Calculated values of volume per atom, minimum optical phonon frequency and maximum zone-centre phonon frequency without LO shift are given below for 11 crystals that contain tantalum. All calculations were performed with PBEsol in the unnamed code.

```
crystal    structure  volume per atom (Å³)  min. optical phonon at Γ (cm⁻¹)  max. phonon at Γ, no LO shift (cm⁻¹)
Ta3Sb2          R-3m                 20.74                             46.8                                   212
Y2TaN3O         Immm                 13.38                           −333.9                                   777
Ta3WMo2       P4/mmm                 16.38                             70.5                                   232
TaNb3Se8        Cmmm                 22.69                             12.8                                   282
TaNb3C4        Pm-3m                 11.00                            171.6                                   602
TaSbS2         P-6m2                 20.30                             43.8                                   387
Ta2RuCN2          Pm                 11.21                            −42.4                                   716
HfTa2CrW2       C2/m                 16.80                             97.8                                   354
Ta2NbRuN4       Pmm2                 10.50                           −215.2                                   630
YScTa2O8          C2                 11.47                            114.4                                   804
TaNbS8          P422                 18.19                            146.8                                   385
```

The highest minimum optical phonon frequency in the table is found for TaNb3C4 (171.6 cm⁻¹), the lowest for Y2TaN3O (−333.9 cm⁻¹). In these data, the maximum zone-centre phonon frequency without LO shift gives no clear indication of the minimum optical phonon frequency. Among the listed crystals, 3 contain nitrogen. Their mean minimum optical phonon frequency is −197.2 cm⁻¹, compared with 88.1 cm⁻¹ for the rest. As is customary, imaginary phonon frequencies are reported here with a negative sign. A structure for which they appear is not stable in the form considered.